### Computed defect formation energy and density of states near the Fermi level for point defects in crystals that contain silicon

In a series of VASP 6.6.1 calculations with r2SCAN, the defect formation energy and density of states near the Fermi level were determined for 6 point defects in crystals that contain silicon, and the table summarizes the outcome.

```
crystal      crystal structure                                                     defect  defect formation energy (eV)  DOS within 0.4 eV of the Fermi level (states/eV per atom)
NiSi                      Pmmn                               Ni vacancy, cell of 31 atoms                          1.02                                                      0.283
Si2GeSnC2                I-4m2                                C vacancy, cell of 29 atoms                          0.15                                                      0.179
LaFeSi                  P4/nmm                               Fe vacancy, cell of 23 atoms                          1.01                                                      0.821
W4Si5Ge3                  Amm2  Si vacancy (next to 1 Ge, 4 Si and 5 W), cell of 23 atoms                          2.46                                                      0.314
La2CuIr4Si3              P-4m2                 Si vacancy (5-fold site), cell of 29 atoms                          3.76                                                      0.445
WSi4C5                     R3m                           O interstitial, cell of 41 atoms                         −0.75                                                      0.137
```

Crystals with a higher density of states near the Fermi level tend to have a higher defect formation energy as well, although the trend is not strict. An exception to the trend appears when the Fe vacancy in LaFeSi is compared with the Si vacancy in W4Si5Ge3. The density of states near the Fermi level of the Fe vacancy in LaFeSi, 0.821 states/eV per atom, is higher than that of the Si vacancy in W4Si5Ge3, 0.314 states/eV per atom, and still its defect formation energy is lower, 1.01 eV against 2.46 eV. Energies of the defects are given for neutral defects and for exchange of atoms with the pure elements.